Crystals of space group Pm: volume per atom and Debye temperature

Collected here are 15 crystals of space group Pm together with their volume per atom and Debye temperature, as calculated in SevenNet with SevenNet-0. The mean atomic mass in the table is not a result of the calculations but follows directly from the formula.

| crystal | volume per atom (Å³) | mean atomic mass (u) | elastic Debye temperature (K) |
|---|---|---|---|
| Ag2PdSn | 18.4 | 110.2 | 152 |
| CoPdPt6Si8 | 14.9 | 97.5 | 237 |
| Ni8Si3Ge5 | 13.1 | 57.3 | 300 |
| Ga6Sb2AsP3 | 23.8 | 69.1 | 250 |
| Ni3IrSi3Ge | 13.2 | 65.6 | 298 |
| Mg3Zn2CdO6 | 13.1 | 34.3 | 422 |
| Cd2SeSO8 | 13.7 | 38.7 | 289 |
| Pd3IrSi3Ge | 15.2 | 83.5 | 221 |
| NiPtSiGe | 14.5 | 88.6 | 250 |
| Zr2TaWSi4 | 16.2 | 82.4 | 328 |
| Co2NiPtSi4 | 12.7 | 60.5 | 378 |
| MnCo3B4 | 7.9 | 34.4 | 597 |
| CoNiPt2Si4 | 13.6 | 77.5 | 297 |
| CaMg7O2F12 | 11.4 | 21.4 | 543 |
| Pt3IrSi3Ge | 15.6 | 116.8 | 198 |

Crystals with a higher Debye temperature tend to have a lower mean atomic mass. Not every pair fits, however. Compared with Cd2SeSO8, Zr2TaWSi4 has the higher Debye temperature, 328 K against 289 K, and still its mean atomic mass of 82.4 u is higher than the 38.7 u of Cd2SeSO8. Among the crystals, 3 contain palladium. Their Debye temperature averages 203 K, while that of the others averages 346 K.